**Computed values of band gaps for crystals that contain boron**

The table lists the band gaps of 11 crystals that contain boron, as calculated with PBEsol in GPAW. The structures entering these calculations were taken from an earlier relaxation with PBE. The mean atomic mass follows from the chemical formula alone and is not a result of the calculations.

```
crystal	structure	band gap (eV)	mean atomic mass (u)
CdOs4PbB4	Cmmm	0.00	112.38
Co3B	P-3m1	0.00	46.90
InBPN	P3m1	0.00	42.65
GaCu2BS4	I-4	1.57	41.98
Ga4B3P7	Cm	0.65	37.72
MgHgB4C4	P2/m	0.00	31.62
SrCu2B2O6	I4/mcm	0.00	30.21
VInB2O6	R-3	0.17	28.34
YAl4BN6	P3m1	2.65	24.31
Al3GaB2N6	P3m1	2.34	21.36
ScAl2BN4	P3m1	2.29	20.72
```

Although the mean atomic mass of InBPN (42.65 u) is close to that of GaCu2BS4 (41.98 u), their band gap differs clearly: 0.00 eV against 1.57 eV. In most cases, the crystals with a higher mean atomic mass are those with a smaller band gap. The tendency does not hold for every pair. For GaCu2BS4, the mean atomic mass is higher than for SrCu2B2O6 (41.98 u and 30.21 u), but the band gap is larger (1.57 eV and 0.00 eV). Averaged over the 3 crystals that contain aluminium, the band gap is 2.43 eV. For the remaining crystals the mean is 0.30 eV.